# Crystals of space group I4/mmm that contain silicon: calculated lattice parameter c and formation energy

In a series of GPAW 26.7.0 calculations with LDA, the lattice parameter c and formation energy were determined for 13 crystals of space group I4/mmm that contain silicon, and the table summarizes the outcome.

\begin{tabular}{lrr}
\hline
crystal & c (Å) & formation energy (eV/atom) \\
\hline
MnSi2 & 7.2672 & -0.379 \\
VSi2 & 7.7097 & -0.493 \\
MoSi2 & 7.7823 & -0.578 \\
NbSi2 & 8.1539 & -0.532 \\
LuRu2Si2 & 9.3441 & -0.862 \\
ScNi2Si2 & 9.4436 & -0.876 \\
HfNi2Si2 & 9.5202 & -0.842 \\
ZrNi2Si2 & 9.5447 & -0.913 \\
CaCu2Si2 & 9.7174 & -0.470 \\
LaRu2Si2 & 9.7934 & -0.870 \\
ScCu2Si2 & 9.9247 & -0.568 \\
ZrPd2Si2 & 10.1313 & -0.865 \\
SrCd2Si2 & 10.6112 & -0.271 \\
\hline
\end{tabular}

The values of lattice parameter c give no useful indication of the formation energy within this set of crystals. With lattice parameter c values of 9.7934 Å and 9.9247 Å, LaRu2Si2 and ScCu2Si2 are nearly equal in this respect, while their formation energy values, −0.870 eV/atom and −0.568 eV/atom, are clearly apart.